The values in the table were not taken from experiment but calculated with PBEsol in VASP: they gave the formation energy, density of states near the Fermi level and mean nearest-neighbour distance of 6 crystals of space group Amm2. Unlike the other columns, the mean atomic mass was not calculated but taken from the chemical formula.

| crystal | mean atomic mass (u) | formation energy (eV/atom) | DOS within 0.2 eV of the Fermi level (states/eV per atom) | mean nearest-neighbour distance (Å) |
|---|---|---|---|---|
| KYCu2O4 | 40 | −1.575 | 0.26 | 1.98 |
| Ni5IrWMo | 96 | −0.132 | 0.79 | 2.51 |
| InAs3Se2O4 | 56 | −0.759 | 0.09 | 2.21 |
| GaB2SbN4 | 34 | −0.055 | 0.11 | 1.70 |
| SrTaSi2Sn2 | 94 | 0.160 | 0.53 | 2.75 |
| CuAg4AuSn2 | 116 | −0.026 | 0.27 | 2.85 |

Reading down the column, we found the highest density of states near the Fermi level for Ni5IrWMo (0.79 states/eV per atom) and the lowest density of states near the Fermi level for InAs3Se2O4 (0.09 states/eV per atom). When the crystals were compared by density of states near the Fermi level and by mean atomic mass, a higher density of states near the Fermi level was mostly matched by a higher mean atomic mass. For KYCu2O4 compared with InAs3Se2O4, the tendency was reversed. The density of states near the Fermi level was 0.26 states/eV per atom against 0.09 states/eV per atom, while the mean atomic mass was 40 u against 56 u, so KYCu2O4 had the higher density of states near the Fermi level and still the lower mean atomic mass.